The table below lists the minimum direct gaps of 14 crystals that contain gallium, which we calculate with mBJ in VASP. Before these calculations, the crystal structures are relaxed with r2SCAN. We take the mean atomic mass directly from the formula rather than from the calculations.

```
crystal              mean atomic mass (u)  minimum direct gap (eV)
Zn6Al3GaO12 (Cm)                     33.4                    3.146
Na3Sc3Ga2N6 (P-6)                    30.5                    0.967
GaInSe2 (I222)                       85.6                    0.376
Zn2AlGa3O8 (R-3m)                    35.4                    4.903
Al2Ga2SbAs2P (Aem2)                  62.0                    1.567
GaBO3 (R-3c)                         25.7                    6.411
Y2GaTlO6 (R3)                        54.8                    2.936
YGa2N3 (C2/c)                        45.1                    2.841
Ga2InSb3 (Imm2)                     103.3                    0.511
GaInTe2 (I222)                      109.9                    0.363
Al2GaIn5Se8 (C2)                     83.1                    0.554
Al5Ga3As8 (Cm)                       59.0                    1.894
GaAuS2 (R-3m)                        82.7                    2.152
AlGa4In3P8 (Pm)                      56.1                    1.781
```

GaBO3 has the largest minimum direct gap in the table, 6.411 eV, and GaInTe2 has the smallest, 0.363 eV. The mean atomic mass and the minimum direct gap largely run against each other: a higher mean atomic mass usually comes with a smaller minimum direct gap. The tendency does not hold for Y2GaTlO6 and Na3Sc3Ga2N6. With 54.8 u against 30.5 u, Y2GaTlO6 has the higher mean atomic mass, yet its minimum direct gap is larger: 2.936 eV against 0.967 eV. Likewise, GaAuS2 has a higher mean atomic mass than AlGa4In3P8 (82.7 u versus 56.1 u) and still has a minimum direct gap that is larger, with 2.152 eV against 1.781 eV. Splitting the table, we find a mean minimum direct gap of 4.349 eV for the 4 crystals that contain oxygen and of 1.301 eV for the rest.